# Calculated maximum shift of a host atom, defect formation energy and outward shift of the neighbours of gallium vacancies

For this report I calculated the maximum shift of a host atom, defect formation energy and outward shift of the neighbours of 6 gallium vacancies with PET-MAD-S 1.6, using UPET, and the results are collected in the table.

\begin{tabular}{lrrrrr}
\hline
crystal & crystal structure & defect & max. shift of a host atom (Å) & defect formation energy (eV) & mean outward shift of neighbours (Å) \\
\hline
Ga2BiAs & R3m & Ga vacancy (next to 1 As and 3 Bi), cell of 27 atoms & 0.416 & 1.0 & -0.34 \\
GaSb & I-4m2 & Ga vacancy, +3\% biaxial strain in the (001) plane, cell of 31 atoms & 0.262 & 2.4 & -0.25 \\
AlGaCu2Se4 & I-4 & Ga vacancy, cell of 39 atoms & 0.137 & 2.5 & -0.12 \\
Ga2InAs3 & P3m1 & Ga vacancy (site 1 of 2), cell of 23 atoms & 0.229 & 3.7 & -0.13 \\
Sc3GaN4 & P4/mmm & Ga vacancy, cell of 31 atoms & 0.194 & 4.2 & 0.17 \\
Ga3InAsP3 & Cm & Ga vacancy (site 3 of 3), cell of 31 atoms & 0.199 & 4.3 & -0.14 \\
\hline
\end{tabular}

- Of all the crystals in the table, the Ga vacancy in Ga2BiAs has the largest maximum shift of a host atom (0.416 Å) and the Ga vacancy in AlGaCu2Se4 the smallest (0.137 Å).
- Crystals with a larger outward shift of the neighbours mostly have a smaller maximum shift of a host atom, though this is a tendency and not a strict rule.
- An example that breaks the pattern is the Ga vacancy in Ga2InAs3 compared with the Ga vacancy in Ga3InAsP3. Its outward shift of the neighbours (−0.13 Å) is larger than that of the Ga vacancy in Ga3InAsP3 (−0.14 Å), and still its maximum shift of a host atom (0.229 Å) is larger than the 0.199 Å of the Ga vacancy in Ga3InAsP3.
- The mean maximum shift of a host atom is 0.281 Å among the 3 crystals that contain arsenic and 0.198 Å among those that do not.

For the defects, which are neutral, the energies are calculated with the pure elements as the source and sink of atoms.